**Table of elastic constant C11, elastic constant C13, volume per atom and basal-plane thermal expansion coefficient at 300 K for crystals that contain niobium**

The table lists the elastic constant C11, elastic constant C13, volume per atom and basal-plane thermal expansion coefficient at 300 K of 8 crystals that contain niobium, calculated with PBEsol in VASP.

```
crystal	structure	C11 (GPa)	C13 (GPa)	volume per atom (Å³)	basal-plane thermal expansion coefficient at 300 K (×10⁻⁶/K)
NbAl	I4_1/amd	195.87	100.5	16.494	8.64
NaNbS2	P6_3/mmc	173.25	39.5	17.403	8.18
LiNbS2	P6_3/mmc	204.55	40.0	15.353	7.76
TaNbC2	R-3m	620.80	210.7	10.988	5.42
NbMo3	P4/mmm	397.64	154.7	15.800	4.97
NbVN2	P-6m2	604.24	152.3	9.558	4.95
TaNbB2	P4/mmm	472.09	88.5	11.920	4.53
KNbO3	R3m	240.99	73.4	12.832	4.13
```

The elastic constant C11 and the elastic constant C13 mostly rise together: crystals with a higher elastic constant C11 usually show a higher elastic constant C13. The tendency does not hold for KNbO3 and NbAl. Although KNbO3 has a higher elastic constant C11 (240.99 GPa, compared with 195.87 GPa), its elastic constant C13 is lower: 73.4 GPa against 100.5 GPa. Of the crystals in the table, TaNbC2 has the highest elastic constant C13, 210.7 GPa, and NaNbS2 the lowest elastic constant C13, 39.5 GPa.